**Crystals that contain tin: bulk modulus and transverse speed of sound**

MACE was used with MACE-MPA-0 to calculate the bulk modulus and transverse speed of sound of the 16 crystals that contain tin tabulated below.

```
crystal	bulk modulus (GPa)	transverse speed of sound (km/s)
HfGe2SnO8 (I-4m2)	191	3.349
GeSnS4 (P222_1)	18	1.903
Ba3HfSn2O9 (Cmmm)	139	3.440
Ti3SnO8 (C222)	170	3.448
AlCu3Ag3Sn (Pm)	90	1.599
ZnSnO2 (C2/m)	68	1.923
Mg4SiSnO8 (P3m1)	96	2.480
HfSiGeSnO8 (P-1)	211	4.111
Hf4Hg3SnO12 (Im-3)	173	2.416
Mg3Sn3Se2S4 (P2/m)	43	2.222
ZrSiSnC (Pmn2_1)	88	2.508
PtSnPbC (P3m1)	64	1.274
Al2SnO5 (Cmcm)	174	4.121
BaTi2SnO6 (Pmm2)	55	2.822
MgCdSn2O4 (Pm)	49	1.680
GdAuSn (half-Heusler)	87	1.902
```

HfSiGeSnO8 has the highest bulk modulus of all entries, at 211 GPa. At the other end is GeSnS4, with 18 GPa. On the whole, transverse speed of sound and bulk modulus rise together: where the transverse speed of sound is higher, the bulk modulus tends to be higher as well. Mg3Sn3Se2S4 and AlCu3Ag3Sn go against this tendency. The transverse speed of sound of Mg3Sn3Se2S4 is higher (2.222 km/s compared with 1.599 km/s), but its bulk modulus, at 43 GPa, is lower than the 90 GPa of AlCu3Ag3Sn. The same holds for GeSnS4 compared with PtSnPbC: although the transverse speed of sound of GeSnS4 (1.903 km/s) is higher than that of PtSnPbC (1.274 km/s), the bulk modulus of GeSnS4 is lower, at 18 GPa against 64 GPa. Of the crystals in the table, 4 contain hafnium. Their mean bulk modulus is 178 GPa, whereas the others average 84 GPa.